For 15 point defects in crystals that contain scandium, the maximum shift of a host atom and defect formation energy were calculated with PET-OMAD-S, using UPET 0.3.1. The results are given in the table below.

```
crystal     crystal structure                                                defect  max. shift of a host atom (Å)  defect formation energy (eV)
Sc5As4Se                 I4/m  Sc vacancy (next to 5 As and 1 Se), cell of 29 atoms                           0.05                           4.1
Y3Sc2InN6                Pmm2      In-on-Y antisite (site 3 of 3), cell of 24 atoms                           0.06                           4.0
ScAl3              Cu3Au type                          Sc vacancy, cell of 31 atoms                           0.06                           2.5
ScC                 rock salt                      H interstitial, cell of 55 atoms                           0.06                          -0.8
YScN2                      Cm      Y-on-Sc antisite (site 1 of 3), cell of 36 atoms                           0.06                           0.5
ScNbH2                   Pmmm                   Nb-on-Sc antisite, cell of 32 atoms                           0.07                           0.8
ScHf3Al12                P4mm            Al vacancy (site 1 of 8), cell of 31 atoms                           0.08                           1.7
ScZrAgS4                 Imma                          Ag vacancy, cell of 27 atoms                           0.08                           1.0
NaLiSc2Te4             P4/mmm                          Li vacancy, cell of 31 atoms                           0.10                           2.2
ScTaH2                   Pmmm                      C interstitial, cell of 33 atoms                           0.20                           0.2
ScAl2As3                P-6m2           As vacancy (next to 6 Al), cell of 23 atoms                           0.22                           1.7
Sc5Ta5Ge6                  Pm            Sc vacancy (site 4 of 4), cell of 31 atoms                           0.32                           2.8
ScInSb2Te6                  –     Te vacancy (site 3 of 6), sheet, cell of 19 atoms                           0.39                           1.7
YSc3B8                 P6/mmm                      C interstitial, cell of 25 atoms                           0.45                           2.6
ScAgGe                  P-62m                     Ag interstitial, cell of 28 atoms                           1.28                           3.2
```

The defect formation energy ranges from -0.8 eV for the H interstitial in ScC to 4.1 eV for the Sc vacancy in Sc5As4Se. Within this table, the defect formation energy and the maximum shift of a host atom appear to be unrelated.

The defect energies are for neutral defects, with atoms exchanged with the pure elements.